The table lists the change in volume per atom and distance to the site's neighbours of 11 point defects in crystals that contain indium, calculated with r2SCAN in VASP.

```
crystal    crystal structure                      defect  change in volume (%)  mean distance to neighbours (Å)
Sr2Al7In                C222                    16.7% Ba                  0.77                             3.55
TaInSe2                P-6m2                      25% Ga                 -0.76                             3.31
Sc5InN6                P-3m1                    16.7% Si                 10.41                             2.81
In2SbAs                  R3m  Sn-doped, cell of 28 atoms                 -0.05                             2.77
In6As5P                   Pm  Se-doped, cell of 24 atoms                  1.67                             2.75
AlInAs2                P-3m1  Be-doped, cell of 36 atoms                 -0.92                             2.59
In8P3N5                 P3m1                     11.1% S                  0.05                             2.56
In2B2AsP3                 Pm                    12.5% Cd                 -1.11                             2.48
Sc4InN5                 R-3m   C-doped, cell of 30 atoms                  0.80                             2.28
GaIn3AsN3                 Pm                    16.7% Cd                 -0.93                             2.23
AlInO3              P6_3/mmc   F-doped, cell of 30 atoms                  2.08                             1.95
```

Of all entries, Sc5InN6 with 16.7% Si has the largest change in volume per atom, at 10.41 %, and In2B2AsP3 with 12.5% Cd the smallest, at -1.11 %. The distance to the site's neighbours and the change in volume per atom appear to be unrelated for the crystals listed here. Sc5InN6 with 16.7% Si and Sn-doped In2SbAs have nearly the same distance to the site's neighbours (2.81 Å and 2.77 Å), but clearly different values of the change in volume per atom (10.41 % and -0.05 %).